A computational survey of band gaps in crystals of space group Cm

Calculated values of the band gaps are presented for 18 crystals of space group Cm. The calculations were carried out with GPAW 26.7.0 at the LDA level. All structures had been optimised with PBEsol before the present calculations. Unlike the other columns, the mean atomic mass is determined by the formula and not by calculation.

| crystal | band gap (eV) | mean atomic mass (u) |
|---|---|---|
| Zn3Sn2Te4Se | 0.251 | 102 |
| Au5PS4Cl2 | 1.184 | 101 |
| In2Ag2Sb | 0.000 | 113 |
| Sb4Te3S3 | 0.000 | 97 |
| MgZnSi2O6 | 3.489 | 24 |
| Hg4SeS3 | 0.000 | 122 |
| Ga3InO6 | 1.814 | 42 |
| GaInB2N4 | 1.977 | 33 |
| MgMnTeSe | 0.000 | 71 |
| AlGaIn4As6 | 0.000 | 84 |
| Ni3Sn2Bi2 | 0.000 | 119 |
| Ca2GeSn3O6 | 1.541 | 50 |
| Al2GaInN4 | 1.933 | 37 |
| Ca2Si2As2PBr3 | 0.000 | 56 |
| Ge2SnC3 | 1.386 | 50 |
| Ge2Sb2Se5 | 0.000 | 87 |
| Zn4Te2SeS | 0.287 | 78 |
| MgZnO2 | 1.737 | 30 |

In broad terms, the band gap tends to be smaller where the mean atomic mass is higher. Au5PS4Cl2 and Ca2Si2As2PBr3 run counter to this tendency. The mean atomic mass of Au5PS4Cl2 (101 u) exceeds that of Ca2Si2As2PBr3 (56 u), whereas the band gap of Au5PS4Cl2 (1.184 eV) is larger than that of Ca2Si2As2PBr3 (0.000 eV). Among the 4 crystals that contain oxygen, the mean band gap is 2.145 eV. The remaining crystals have a mean of 0.501 eV.

Calculations of this kind do not establish whether all of these crystals can be synthesised, and some exist only on paper.